Table of films with (11-20) faces with their minimum direct gap and electron affinity

Here we compare 10 films with (11-20) faces by their minimum direct gap and electron affinity. All values come from calculations with PBEsol in the unnamed code.

```
crystal            crystal structure    film  minimum direct gap (eV)  electron affinity (eV)
AlP(11-20)                  wurtzite   5.8 Å                     1.48                     4.6
GaAlP2(11-20)                    R3m   7.7 Å                     1.62                     4.4
AlGaAsN(11-20)                  P3m1  10.6 Å                     0.34                     4.2
ZnHgTeSe(11-20)                 P3m1   8.5 Å                     1.22                     4.1
AlIn4As2P3(11-20)                R3m   8.3 Å                     1.29                     4.0
MgZnCd2S4(11-20)                P3m1   8.0 Å                     2.23                     3.9
SnPb4Se5(11-20)                 R-3m   4.3 Å                     1.38                     3.3
CdCN2(11-20)                    R-3m  15.9 Å                     2.24                     2.8
KBrO3(11-20)                     R3m  11.8 Å                     4.01                     2.5
KSrCO3F(11-20)                 P-6m2  13.1 Å                     3.74                     1.8
```

Of all entries, AlP(11-20) has the largest electron affinity, at 4.6 eV, and KSrCO3F(11-20) the smallest electron affinity, at 1.8 eV. In most cases, a crystal with a larger electron affinity shows a smaller minimum direct gap. AlP(11-20) runs against this tendency: its electron affinity is larger than that of ZnHgTeSe(11-20) (4.6 eV against 4.1 eV), yet its minimum direct gap is larger (1.48 eV against 1.22 eV). Another exception comes from GaAlP2(11-20) and AlIn4As2P3(11-20). The electron affinity of GaAlP2(11-20) is larger (4.4 eV versus 4.0 eV), yet GaAlP2(11-20) has a larger minimum direct gap than AlIn4As2P3(11-20), with 1.62 eV compared with 1.29 eV. On average, the electron affinity is 4.3 eV for the 4 crystals that contain aluminium and 3.1 eV for the rest.